### Results for films with (001) faces that contain sulfur: mean nearest-neighbour distance, electron affinity and band gap

This table gives calculated values of the mean nearest-neighbour distance, electron affinity and band gap for 13 films with (001) faces that contain sulfur. The calculations used PBEsol and were carried out in GPAW.

| crystal | crystal structure | film | mean nearest-neighbour distance (Å) | electron affinity (eV) | band gap (eV) |
|---|---|---|---|---|---|
| MgS(001) | rock salt | 12.9 Å | 2.5530 | 2.8 | 2.711 |
| Na3PS4(001) | I-43m | 6.9 Å | 2.3363 | 3.3 | 2.668 |
| CaMgS2(001) | – | 10 Å, Ca at the surface | 2.6004 | 2.1 | 2.466 |
| Na4ZnCdS4(001) | I222 | 10.9 Å | 2.5469 | 2.7 | 2.177 |
| Na4SnS4(001) | P-42_1c | 6.9 Å | 2.5696 | 3.8 | 2.135 |
| BaMoS4(001) | I4_1/a | 4.1 Å | 2.3444 | 4.2 | 1.620 |
| InS(001) | Pnnm | 3.9 Å | 2.5198 | 4.2 | 1.411 |
| BaSeS3(001) | P2_1/m | 13.6 Å | 2.4027 | 3.9 | 0.983 |
| PbS(001) | rock salt | 17.7 Å | 2.7678 | 3.5 | 0.863 |
| Sn3S2O4(001) | – | 8 Å, S at the surface | 2.1287 | 5.8 | 0.817 |
| TiCu4S4(001) | I-42m | 5.2 Å | 2.1916 | 4.3 | 0.684 |
| Ir2SbAsS2(001) | P2_1 | 17.7 Å | 2.3731 | 4.6 | 0.428 |
| MgZnS2(001) | – | 10 Å, Zn at the surface | 2.4508 | 5.3 | 0.377 |

The band gap and the electron affinity vary largely in opposite directions: a larger band gap usually coincides with a smaller electron affinity. A counterexample is provided by BaMoS4(001) and PbS(001). With a band gap of 1.620 eV, BaMoS4(001) exceeds the 0.863 eV of PbS(001) in this respect, yet its electron affinity is larger: 4.2 eV, as opposed to 3.5 eV for PbS(001). Another exception concerns MgS(001), whose band gap of 2.711 eV is larger than the 2.466 eV of CaMgS2(001), while its electron affinity of 2.8 eV is nonetheless larger than the 2.1 eV of CaMgS2(001). The electron affinity ranges from 2.1 eV for CaMgS2(001) to 5.8 eV for Sn3S2O4(001).